**Calculated gap between filled and empty levels and defect formation energy of point defects in crystals that contain selenium**

Given below: gap between filled and empty levels and defect formation energy of 19 point defects in crystals that contain selenium. All values were calculated with PBE, using GPAW 26.7.0.

| crystal | crystal structure | defect | gap between filled and empty levels (eV) | defect formation energy (eV) |
|---|---|---|---|---|
| MgZnSeS | P3m1 | Se vacancy (site 4 of 4), cell of 47 atoms | 1.57 | 3.5 |
| Cd2SeS | P3m1 | Se vacancy, cell of 35 atoms | 1.23 | 2.5 |
| WSeS | – | Se vacancy (site 3 of 3), sheet, cell of 26 atoms | 1.18 | 2.5 |
| Cd5HgSe4S2 | P3m1 | S vacancy (next to 4 Cd), cell of 35 atoms | 0.42 | 2.6 |
| LiGaSe2 | R3m | Se interstitial, cell of 29 atoms | 0.36 | 1.1 |
| CdSe | zinc blende | O interstitial, cell of 33 atoms | 0.35 | 0.2 |
| Cd2HgSeS2 | P3m1 | Se-on-Hg antisite, +1.6% biaxial strain in the (0001) plane, cell of 24 atoms | 0.29 | 1.6 |
| HgCdSe2 | P3m1 | Se vacancy (next to 3 Cd and 1 Hg), cell of 35 atoms | 0.27 | 1.9 |
| Sb4Te5Se | – | Te vacancy (site 2 of 3), sheet, cell of 19 atoms | 0.26 | 1.2 |
| Cd2TeSe | P3m1 | Te-on-Se antisite, cell of 36 atoms | 0.25 | 0.3 |
| LiInSe2 | Pna2_1 | In vacancy, cell of 31 atoms | 0.11 | 4.0 |
| Cd3TeSeS | P3m1 | Cd interstitial, cell of 37 atoms | 0.02 | 1.4 |
| TaCu3Se4 | P-43m | Cu-on-Ta antisite, cell of 32 atoms | 0.00 | 4.1 |
| Mg2SeS | F-43m | Mg interstitial, cell of 33 atoms | 0.00 | 3.4 |
| SnPb5Se2S4 | C2/m | Sn-on-Se antisite, cell of 24 atoms | 0.00 | 2.5 |
| Bi2Sb2Te2SeS3 | – | S-on-Sb antisite (3-fold site), sheet, cell of 20 atoms | 0.00 | 1.2 |
| RbLuSe2 | R-3m | Rb vacancy, cell of 27 atoms | 0.00 | 2.5 |
| Pb2TeSe | R-3m | Te-on-Pb antisite (next to 3 Se and 3 Te), cell of 32 atoms | 0.00 | 1.9 |
| Zn2Cd2Te3Se | Pmm2 | Zn vacancy, cell of 31 atoms | 0.00 | 2.5 |

Defect formation energy: maximum 4.1 eV (the Cu-on-Ta antisite in TaCu3Se4), minimum 0.2 eV (the O interstitial in CdSe). Sorting by gap between filled and empty levels gives no clear order in the defect formation energy. The 6 crystals that contain tellurium have a mean defect formation energy of 1.4 eV, the others one of 2.5 eV.